# Minimum direct gap, electron affinity and ionisation energy of films with (001) faces

For 19 films with (001) faces, the minimum direct gap, electron affinity and ionisation energy were computed at the PBE0@PBE level in GPAW and are listed here. The crystal structures had been relaxed with r2SCAN before these calculations.

```
crystal         crystal structure             film  minimum direct gap (eV)  electron affinity (eV)  ionisation energy (eV)
PbSe(001)               rock salt           15.4 Å                      1.7                    3.33                    5.05
Ge(001)                   diamond  8.5 Å, H-capped                      2.7                    2.74                    5.45
Li4HN(001)                 I4_1/a            7.4 Å                      2.8                    1.03                    3.58
KSbS2(001)                   C2/c           11.7 Å                      2.8                    2.71                    5.53
AlGaInN3(001)                P2_1            9.8 Å                      3.5                    3.82                    7.30
MgGeO2(001)                  Pnma           10.1 Å                      3.5                    3.01                    6.31
BaSe(001)               rock salt           16.7 Å                      3.5                    1.75                    5.24
TaNO(001)                    C2/m           12.8 Å                      3.8                    3.54                    7.21
C(001)                       Ia-3  8.9 Å, H-capped                      3.9                    0.47                    4.40
LaLuO3(001)                P2_1/m           13.3 Å                      5.0                    0.75                    5.67
HfSnO4(001)                P2_1/c            5.3 Å                      5.0                    3.52                    8.51
ZnSi2SnO6(001)               C2/c            7.7 Å                      5.0                    2.60                    7.62
HfO2(001)                  rutile            8.0 Å                      5.6                    1.30                    6.82
MgO(001)                rock salt           12.6 Å                      5.9                    0.96                    6.89
BaBr2(001)                   Pnma            4.9 Å                      7.0                    1.67                    8.63
Al2Si2O7(001)                C2/c           13.2 Å                      7.2                    1.13                    8.32
BaCl2(001)                   Pnma            9.4 Å                      7.3                    0.99                    8.25
SiO2(001)                    C2/c            3.4 Å                      7.6                    2.63                   10.13
CsClO4(001)                 F-43m            8.1 Å                      8.1                    0.71                    8.80
```

- At the top of the range for ionisation energy was SiO2(001) with 10.13 eV. At the bottom was Li4HN(001) with 3.58 eV.
- In most cases, the crystals with the larger minimum direct gap also showed the higher ionisation energy.
- Comparing LaLuO3(001) with AlGaInN3(001) gave an exception. LaLuO3(001) had a larger minimum direct gap, 5.0 eV against 3.5 eV, and still an ionisation energy that was lower, 5.67 eV against 7.30 eV.
- We saw the same kind of deviation for C(001) and KSbS2(001). Here C(001) showed the larger minimum direct gap (3.9 eV, compared with 2.8 eV for KSbS2(001)), but the ionisation energy computed for C(001), 4.40 eV, was lower than the 5.53 eV computed for KSbS2(001).
- The mean ionisation energy was 8.69 eV among the 3 crystals that contain silicon and 6.48 eV among the rest.